# A survey of maximum zone-centre phonon frequency without LO shift and density of states near the Fermi level in crystals that contain platinum

The table below lists the maximum zone-centre phonon frequency without LO shift and density of states near the Fermi level of 14 crystals that contain platinum, all calculated with PBEsol in SIESTA 5.4.2.

| crystal | max. phonon at Γ, no LO shift (cm⁻¹) | DOS within 0.2 eV of the Fermi level (states/eV per atom) |
|---|---|---|
| YPt3B (R-3m) | 501 | 0.49 |
| LiPt (CsCl type) | 475 | 0.34 |
| Al4Ni3Pt (R3) | 403 | 0.25 |
| LiGa2Pt (Heusler) | 369 | 0.22 |
| LuCu4Pt (F-43m) | 342 | 0.61 |
| YCu4Pt (F-43m) | 325 | 0.60 |
| LiInPtSn (F-43m) | 296 | 0.27 |
| MnNiPdPt (Pmmm) | 252 | 0.92 |
| PtMo (WC type) | 220 | 0.76 |
| Zr6Ga2Pt (P-62m) | 217 | 1.04 |
| Hf3Pt (Pm-3n) | 210 | 1.08 |
| YPt3 (Cu3Au type) | 207 | 0.66 |
| AuPt7 (Fm-3m) | 204 | 1.51 |
| LaTiPt2 (Heusler) | 173 | 1.30 |

Of the crystals in the table, YPt3B has the highest maximum zone-centre phonon frequency without LO shift, at 501 cm⁻¹, and LaTiPt2 the lowest, at 173 cm⁻¹. The density of states near the Fermi level and the maximum zone-centre phonon frequency without LO shift broadly run against each other: where the density of states near the Fermi level is higher, the maximum zone-centre phonon frequency without LO shift is usually lower.

The tendency breaks down for YPt3B and LiGa2Pt: YPt3B has the higher density of states near the Fermi level of the two (0.49 states/eV per atom against 0.22 states/eV per atom), yet its maximum zone-centre phonon frequency without LO shift (501 cm⁻¹) is higher than that of LiGa2Pt (369 cm⁻¹). For LuCu4Pt and LiInPtSn, the density of states near the Fermi level values are 0.61 states/eV per atom and 0.27 states/eV per atom, respectively, so LuCu4Pt has the higher density of states near the Fermi level. Its maximum zone-centre phonon frequency without LO shift of 342 cm⁻¹ is nevertheless higher than the 296 cm⁻¹ of LiInPtSn, which again goes against the tendency. For the 3 crystals that contain lithium, the maximum zone-centre phonon frequency without LO shift averages 380 cm⁻¹. The other crystals in the table average 278 cm⁻¹.